For 11 crystals that contain gold, the volume per atom, minimum optical phonon frequency and maximum zone-centre phonon frequency without LO shift were calculated with PBE+D3(BJ) using the unnamed code, and the values are given below. The values of mean atomic mass were obtained from the formula, not from the calculations.

| crystal | structure | volume per atom (Å³) | min. optical phonon at Γ (cm⁻¹) | mean atomic mass (u) | max. phonon at Γ, no LO shift (cm⁻¹) |
|---|---|---|---|---|---|
| AuBr | P4_2/ncm | 27.32 | 21.7 | 138.4 | 239.6 |
| AuBr | I4_1/amd | 28.03 | 13.8 | 138.4 | 236.3 |
| Au2BrCl | I4_1md | 26.33 | 28.8 | 127.3 | 298.7 |
| AuBiBr4 | Cmmm | 32.66 | −31.7 | 120.9 | 172.6 |
| AuBiCl4 | Cmmm | 28.77 | −99.9 | 91.3 | 269.0 |
| AuO2 | Cmcm | 14.13 | 45.5 | 76.3 | 602.4 |
| InAuF4 | Cmmm | 17.41 | −115.2 | 64.6 | 445.1 |
| GaAuF4 | Cmmm | 15.27 | −45.8 | 57.1 | 510.0 |
| ScAuF4 | Cmmm | 16.71 | −123.3 | 53.0 | 491.4 |
| Li3AgAuCl5 | Imm2 | 18.36 | −30.6 | 50.3 | 312.9 |
| K2AuF5 | Cmcm | 22.82 | 18.7 | 46.3 | 563.4 |

The maximum zone-centre phonon frequency without LO shift ranges from 172.6 cm⁻¹ for AuBiBr4 to 602.4 cm⁻¹ for AuO2. Crystals with a larger volume per atom tend to have a lower maximum zone-centre phonon frequency without LO shift. Against the trend, a larger volume per atom is found for K2AuF5 than for InAuF4 (22.82 Å³ and 17.41 Å³), whereas the maximum zone-centre phonon frequency without LO shift of K2AuF5 is higher: 563.4 cm⁻¹, compared with 445.1 cm⁻¹. The 4 crystals that contain bromine have a mean maximum zone-centre phonon frequency without LO shift of 236.8 cm⁻¹. For the others, the mean is 456.3 cm⁻¹.

In the table of phonon frequencies, imaginary modes are listed as negative numbers. Where such a mode appears, the structure is not stable in the form in which it was computed.